### Table of densities of states near the Fermi level for crystals that contain calcium

This table covers densities of states near the Fermi level for 15 crystals that contain calcium. The numbers come from calculations. They were run in VASP with revTPSS. The crystal structures were relaxed beforehand with PBEsol. The mean atomic mass is not a calculated result. It follows from the formula.

```
crystal    structure  mean atomic mass (u)  DOS within 0.2 eV of the Fermi level (states/eV per atom)
CaPd2As2      I4/mmm                    81                                                      0.359
CaMo2As2      I4/mmm                    76                                                      0.672
CaLiAlHg       F-43m                    69                                                      0.190
CaNi2As2      I4/mmm                    61                                                      0.478
CaZn2SbN        Pmmm                    61                                                      0.283
CaFe2As2      I4/mmm                    60                                                      0.472
Ba2CaOsO6      Fm-3m                    60                                                      0.457
BaCa3O         Pm-3m                    55                                                      0.659
CaNb2PbO6     P4/mmm                    53                                                      0.323
CaVPbO4         I4mm                    52                                                      0.261
CaNi2Si     P6_3/mmc                    46                                                      0.555
Ca2TiReO6      Fm-3m                    41                                                      0.407
CaRuO3        I4/mcm                    38                                                      0.693
SrCaVO4         I4mm                    35                                                      0.300
Ca2TiRuO6       Pmm2                    33                                                      0.320
```

Sort the crystals by density of states near the Fermi level. The mean atomic mass then shows no clear order. CaRuO3 has the highest density of states near the Fermi level in the table, at 0.693 states/eV per atom. CaLiAlHg has the lowest, at 0.190 states/eV per atom. A similar density of states near the Fermi level does not mean a similar mean atomic mass. CaMo2As2 has 0.672 states/eV per atom and BaCa3O has 0.659 states/eV per atom. Yet their mean atomic mass values are 76 u and 55 u.